## Table of electronic permittivity, static permittivity and band gap for crystals of space group C2

This entry collects electronic permittivity, static permittivity and band gap for 7 crystals of space group C2. The values come from PBE+D3(BJ) calculations carried out in VASP. The mean atomic mass column is derived from the formula, not from the calculations.

```
crystal    electronic relative permittivity  mean atomic mass (u)  static relative permittivity  band gap (eV)
SeS2                                   8.72                 47.70                           9.7           1.41
SiGe3C2O4                              4.65                 33.40                           8.4           1.71
TeSeO6                                 3.92                 37.82                           8.4           2.00
BiSbBr6                                5.04                101.27                          13.5           2.29
Si3GeC2O4                              4.09                 24.49                           7.2           2.37
AlGaCl6                                3.32                 38.68                           6.6           3.72
LuYCl6                                 2.96                 59.57                           5.7           4.66
```

In terms of band gap, LuYCl6 comes top with 4.66 eV and SeS2 bottom with 1.41 eV. The electronic permittivity and the band gap tend to move in opposite directions across the table.

BiSbBr6 does not follow this pattern: its band gap is larger than that of SiGe3C2O4 (2.29 eV against 1.71 eV), yet its electronic permittivity is higher (5.04 against 4.65). The 3 crystals that contain oxygen have a mean band gap of 2.03 eV. For the remainder the mean is 3.02 eV.